Calculated mean nearest-neighbour distance and degree of spin polarisation near the Fermi level for crystals that contain manganese

Below are 12 crystals that contain manganese with their mean nearest-neighbour distance and degree of spin polarisation near the Fermi level. Each value was calculated in the unnamed code with PBE.

| crystal | mean nearest-neighbour distance (Å) | degree of spin polarisation (%) |
|---|---|---|
| NbMnP2 (P-3m1) | 2.40 | 12.73 |
| LaMn2Si2 (I4/mmm) | 2.54 | 13.17 |
| La2Mn2N3Cl3 (P-6m2) | 2.30 | 15.52 |
| MnS (NiAs type) | 2.53 | 21.73 |
| Zr3Mn3Bi2 (R32) | 2.79 | 22.63 |
| MnCoPd3Pt3 (P-4m2) | 2.74 | 24.72 |
| Mn2Ni (I4/mmm) | 2.44 | 25.51 |
| MnCoNiPd (Pmmm) | 2.61 | 36.21 |
| Mn3Ni3SbP2 (P-6) | 2.35 | 37.54 |
| MnRuAs (P-62m) | 2.52 | 38.23 |
| MnFeW2 (P4/mmm) | 2.60 | 41.80 |
| MnCoNi6 (P4/mmm) | 2.49 | 64.68 |

Zr3Mn3Bi2 has the largest mean nearest-neighbour distance in the table, 2.79 Å. La2Mn2N3Cl3 has the smallest mean nearest-neighbour distance, 2.30 Å. In this table, the mean nearest-neighbour distance says little about the degree of spin polarisation near the Fermi level.